I used SevenNet with SevenNet-l3i5 to calculate the volume per atom and formation energy of the 20 crystals of space group Pmm2 in this table. Unlike the other columns, the mean atomic mass follows directly from the formula.

```
crystal,volume per atom (Å³),formation energy (eV/atom),mean atomic mass (u)
TiVN2,9.2,-1.3237,31.71
ZrTiGe2O6,13.7,-2.2115,38.03
NbPb2SbO6,17.1,-1.6092,72.51
YSc3AlInAs6,21.8,-0.9025,67.93
LiTi2AlO6,13.3,-2.7199,22.57
Hf2TiCrN4,10.7,-1.4005,64.11
HfTi6TaSi8,15.3,-0.4934,54.46
GePb3Te2SeS,30.3,-0.3745,132.56
InNi6SnBiSb,16.2,-0.0701,91.64
In3SbAsP,30.7,-0.1937,95.35
BaSr3Sn4O12,14.0,-2.1987,53.35
Ti2WMoSi4,14.9,-0.3882,60.98
ZrHf3S8,20.8,-1.3310,73.60
Zn3Ga2Pt3,15.2,-0.4509,115.10
Ba2SrZr3O9,15.2,-3.2192,52.00
ZrHfNb2O8,10.9,-2.7891,48.63
Zr2HfGeO8,11.3,-2.7965,46.80
AlIn3As4,28.1,-0.2982,83.89
PtIrW2,15.4,-0.2989,188.75
GaAg6Sb,18.9,0.0059,104.84
```

Sorting by mean atomic mass roughly sorts by volume per atom too, since higher mean atomic masses tend to come with larger volumes per atom. One pair that does not fit is Zn3Ga2Pt3 (mean atomic mass 115.10 u, volume per atom 15.2 Å³) and YSc3AlInAs6 (mean atomic mass 67.93 u, volume per atom 21.8 Å³). The mean atomic mass of Zn3Ga2Pt3 is higher, and still its volume per atom is smaller. In3SbAsP has the largest volume per atom in the table, 30.7 Å³, and TiVN2 has the smallest volume per atom, 9.2 Å³.